The table below listed the density of states near the Fermi level and volume per atom of 11 crystals of space group Pmm2, all calculated with PBEsol in SIESTA.

```
crystal,DOS within 0.2 eV of the Fermi level (states/eV per atom),volume per atom (Å³)
NiPdPtRu3,1.5,13.4
CoCu,1.1,10.8
TaNbPtRu5,0.9,14.5
TaNbC2,0.8,11.3
HfTi3Si4,0.5,15.0
In2CuPd3Sn2,0.4,18.3
TaW2MoC4,0.4,10.5
Mg3Pt3SnSb,0.3,18.0
GeSn2C,0.3,21.6
InSbAsP,0.3,22.7
ZnSnBiP,0.2,28.4
```

Reading down the column, we found the largest volume per atom for ZnSnBiP (28.4 Å³) and the smallest volume per atom for TaW2MoC4 (10.5 Å³). When the crystals were compared by density of states near the Fermi level and by volume per atom, a higher density of states near the Fermi level was mostly matched by a smaller volume per atom. One exception was TaNbPtRu5. Its density of states near the Fermi level of 0.9 states/eV per atom was higher than the 0.4 states/eV per atom of TaW2MoC4, but its volume per atom of 14.5 Å³ was larger than the 10.5 Å³ of TaW2MoC4. The 4 crystals that contain tin had a mean volume per atom of 21.6 Å³, against 14.0 Å³ for the rest.